**A table of surface energy, mean nearest-neighbour distance and density of states near the Fermi level for films with (010) faces**

This table shows the surface energy, mean nearest-neighbour distance and density of states near the Fermi level of 12 films with (010) faces. None of the values is measured: all were calculated in GPAW with PBEsol.

```
crystal,crystal structure,film,surface energy (J/m²),mean nearest-neighbour distance (Å),DOS within 0.2 eV of the Fermi level (states/eV per atom)
FeCo(010),P2_1/m,9.9 Å,2.7,2.3791,0.96
TaNbP2(010),Pmm2,5.0 Å,3.1,2.4458,0.81
TaMo(010),Cmmm,13.8 Å,2.8,2.7181,0.77
Sc3CoC4(010),Immm,8.6 Å,2.7,1.8083,0.70
TiSi(010),Cmmm,12.3 Å,1.4,2.6252,0.70
TiSi2(010),Fddd,8.2 Å,2.2,2.4964,0.53
Ta2VC3(010),Immm,6.5 Å,1.7,2.0987,0.47
WMoSi4(010),P2_1/m,9.0 Å,2.5,2.5282,0.46
AuPdSn8(010),C222,17.4 Å,0.5,2.7706,0.45
TaW3Si8(010),Cmmm,11.8 Å,2.6,2.5518,0.44
MoCS(010),Cmc2_1,20.2 Å,1.1,1.8693,0.41
Sc2Pt3Si2(010),Pbam,13.0 Å,2.0,2.5265,0.39
```

- The surface energy ranges from 0.5 J/m² for AuPdSn8(010) to 3.1 J/m² for TaNbP2(010).
- Crystals with a higher surface energy tend to have a higher density of states near the Fermi level as well.
- The tendency is not without exceptions. Compare TaW3Si8(010) with TiSi(010): the surface energy of TaW3Si8(010), 2.6 J/m², is higher than the 1.4 J/m² of TiSi(010), and yet the density of states near the Fermi level of TaW3Si8(010), 0.44 states/eV per atom, is lower than that of TiSi(010), 0.70 states/eV per atom.
- The tendency does not hold for Sc2Pt3Si2(010) and AuPdSn8(010) either. Of the two, Sc2Pt3Si2(010) has the higher surface energy, 2.0 J/m² against 0.5 J/m² for AuPdSn8(010), while its density of states near the Fermi level, 0.39 states/eV per atom, is lower than the 0.45 states/eV per atom found for AuPdSn8(010).